Calculated band gap and volume per atom of crystals that contain tellurium

Here are the band gap and volume per atom I calculated for 8 crystals that contain tellurium, using PBEsol as implemented in VASP.

```
crystal             band gap (eV)  volume per atom (Å³)
BaSr3Te4 (Pm-3m)            1.512                 37.75
SrCa2Te3 (Immm)             1.410                 32.91
Cd2PbTe3 (Imm2)             1.122                 38.02
Mg4Te3Se (P-6m2)            1.003                 24.41
ZnIn2Te2Se2 (Fmm2)          0.356                 29.88
ZrTl2NiTe4 (I-42m)          0.000                 28.85
Fe2SbTe (P-6m2)             0.000                 16.83
Nd2TeS2 (P-3m1)             0.000                 26.77
```

The volume per atom and the band gap broadly go together here, so that a larger volume per atom usually comes with a larger band gap. ZrTl2NiTe4 and Mg4Te3Se go against the trend. With a volume per atom of 28.85 Å³, ZrTl2NiTe4 lies above Mg4Te3Se at 24.41 Å³, while its band gap is smaller, at 0.000 eV against 1.003 eV.